## Crystals of four elements: elastic constant C13 and bulk modulus

The table below gives the elastic constant C13 and bulk modulus for 16 crystals of four elements. All numbers come from MACE-MPA-0 calculations run in MACE.

| crystal | C13 (GPa) | bulk modulus (GPa) |
|---|---|---|
| K4ZnAsP (R3m) | 7.35 | 15 |
| Ba3CaAs2O (P4/mmm) | 13.93 | 28 |
| Li4ZnAg2Si (R3m) | 17.81 | 49 |
| Ca4BiAsO (I4mm) | 21.39 | 45 |
| Ta5NbV2S12 (P321) | 37.30 | 101 |
| Sc2AlInSe6 (R3) | 42.47 | 61 |
| CuHgTeS (P-4m2) | 43.03 | 47 |
| VGaGeC (P3m1) | 56.24 | 80 |
| Si6Ge3SnC4 (R3m) | 69.39 | 95 |
| Sr2ScTaO6 (P4/mmm) | 75.31 | 153 |
| Ti5AlRuC3 (R3m) | 95.23 | 173 |
| Sr2VAsO6 (P4/mmm) | 103.40 | 142 |
| TiAlCuAg (P4mm) | 105.85 | 121 |
| AlGa3In4N8 (P-4) | 109.96 | 133 |
| CoNiSi2Ge2 (R-3m) | 112.38 | 148 |
| ZrHf3CN3 (I4mm) | 144.99 | 287 |

Of all crystals in the table, ZrHf3CN3 has the highest bulk modulus, at 287 GPa. K4ZnAsP has the lowest bulk modulus, at 15 GPa. When the elastic constant C13 is higher, the bulk modulus is usually higher too. One exception can be seen when TiAlCuAg is compared with Sr2ScTaO6. TiAlCuAg has the higher elastic constant C13, 105.85 GPa against 75.31 GPa. But its bulk modulus is lower, 121 GPa against 153 GPa. The tendency also fails for AlGa3In4N8 and Ti5AlRuC3. AlGa3In4N8 has an elastic constant C13 of 109.96 GPa, while Ti5AlRuC3 has 95.23 GPa. So AlGa3In4N8 has the higher elastic constant C13. Its bulk modulus is lower, though, with 133 GPa against 173 GPa for Ti5AlRuC3. The mean bulk modulus differs between two groups. It is 159 GPa for the 4 crystals that contain carbon. It is 87 GPa for the others.